# Mean nearest-neighbour distance and Poisson's ratio for crystals that contain potassium

This page gathers mean nearest-neighbour distance and Poisson's ratio for 9 crystals that contain potassium. None of these numbers are measured. They come from SevenNet-0 calculations run in SevenNet 0.13.0.

| crystal | structure | mean nearest-neighbour distance (Å) | Poisson's ratio |
|---|---|---|---|
| K2TiWO6 | P4/mmm | 2.106 | 0.2350 |
| KLaTi2O6 | Pmm2 | 2.066 | 0.2468 |
| KLaHf2O6 | P4/mmm | 2.221 | 0.2783 |
| KBa4Bi3O | I4/mcm | 2.975 | 0.2799 |
| KYHf2O6 | P4/mmm | 2.204 | 0.2920 |
| KInPt | half-Heusler | 3.007 | 0.2959 |
| KBiTe2 | R-3m | 3.288 | 0.3044 |
| KPb2 | cubic Laves | 3.594 | 0.3212 |
| RbKHfCl6 | F-43m | 2.721 | 0.3262 |

Crystals with a larger mean nearest-neighbour distance tend to have a higher Poisson's ratio as well, though not in every case. Compare KInPt with RbKHfCl6: KInPt has a larger mean nearest-neighbour distance (3.007 Å versus 2.721 Å), and still its Poisson's ratio of 0.2959 is lower than the 0.3262 of RbKHfCl6. Among these crystals, KPb2 has the largest mean nearest-neighbour distance (3.594 Å) and KLaTi2O6 the smallest (2.066 Å). These results say nothing about whether each crystal can be made. A few of them exist only on paper.